We calculated the longitudinal speed of sound, Debye temperature and density for 16 crystals that contain gallium using PET-OMat-S in UPET, and the results are gathered in the table. Keep in mind that the mean atomic mass is simply worked out from the formula and is not an output of the calculations.

```
crystal              longitudinal speed of sound (km/s)  elastic Debye temperature (K)  density (g/cm³)  mean atomic mass (u)
SrGaAg2 (R-3m)                                      3.2                            187            6.148                  93.3
GaAgTe2 (P-4m2)                                     3.3                            176            5.650                 108.2
CaMgGaAgSe4 (I-4)                                   3.7                            178            4.076                  69.7
YGaInAs3 (C2/m)                                     3.8                            220            5.960                  83.0
Ga5Sb4As (Cm)                                       4.0                            256            5.270                  91.1
AlGaS3 (Cc)                                         4.5                            326            2.826                  38.6
AlGaIn2SeS5 (P1)                                    4.9                            288            4.462                  56.6
AlGa2In3P6 (Pm)                                     5.4                            348            4.101                  58.1
GaIn5N6 (P-6m2)                                     5.4                            385            6.827                  60.7
Li4Ga4Si3Ge (P-43m)                                 5.7                            441            3.736                  38.6
Ga2BAsP2 (I-4m2)                                    6.1                            444            4.345                  47.9
Al2GaIn3N6 (P3m1)                                   6.5                            497            5.673                  46.0
GaInBN3 (Imm2)                                      6.8                            517            6.119                  39.6
Al6GaBP8 (P1)                                       7.8                            554            2.600                  30.6
Sc3GaN4 (Pmmm)                                      8.6                            753            4.845                  32.6
Sc4GaN5 (C2/m)                                      8.7                            753            4.724                  32.0
```

A mean Debye temperature of 581 K is found for the 5 crystals that contain nitrogen, against 311 K for the remaining ones. By and large, the longitudinal speed of sound and the Debye temperature rise together here: where the longitudinal speed of sound is higher, the Debye temperature is usually higher too. GaAgTe2 runs against this trend. Its longitudinal speed of sound is higher than that of SrGaAg2 (3.3 km/s against 3.2 km/s), yet its Debye temperature is lower (176 K against 187 K).